Calculated gap between filled and empty levels and maximum atomic spin moment are given for 10 point defects in crystals that contain nitrogen. The calculations were done with LDA in the unnamed plane-wave code.

```
crystal	crystal structure	defect	gap between filled and empty levels (eV)	max. spin moment of an atom (μB)
CaCN2	R-3m	Cu interstitial, cell of 53 atoms	0.00	0.04
Sc2InN3	P-3m1	N interstitial, +3% biaxial strain in the (0001) plane, cell of 25 atoms	0.14	0.16
Hf3Ti3N4O6	Amm2	P-doped, cell of 48 atoms	0.10	0.23
Al2GaInN4	I-4	Ga vacancy, cell of 39 atoms	0.18	0.40
Y2ScAlN4	R-3m	C-doped, cell of 32 atoms	0.00	0.35
MgSnN2	R3m	Mg-on-Sn antisite, cell of 64 atoms	0.00	0.51
H4NF	P6_3mc	25% O	0.00	0.52
Sc3Al3GaIn4BN12	P3	In vacancy (site 3 of 4), cell of 23 atoms	0.10	0.56
Si5GeN8	I-4	N vacancy (next to 1 Ge and 2 Si), cell of 27 atoms	0.00	0.07
ScAlN2	P3m1	Sc vacancy, cell of 35 atoms	0.31	0.46
```

The maximum atomic spin moment and the gap between filled and empty levels are not related in any clear way here. Of all entries, the maximum atomic spin moment of the In vacancy in Sc3Al3GaIn4BN12 is largest (0.56 μB). That of the Cu interstitial in CaCN2 is smallest (0.04 μB).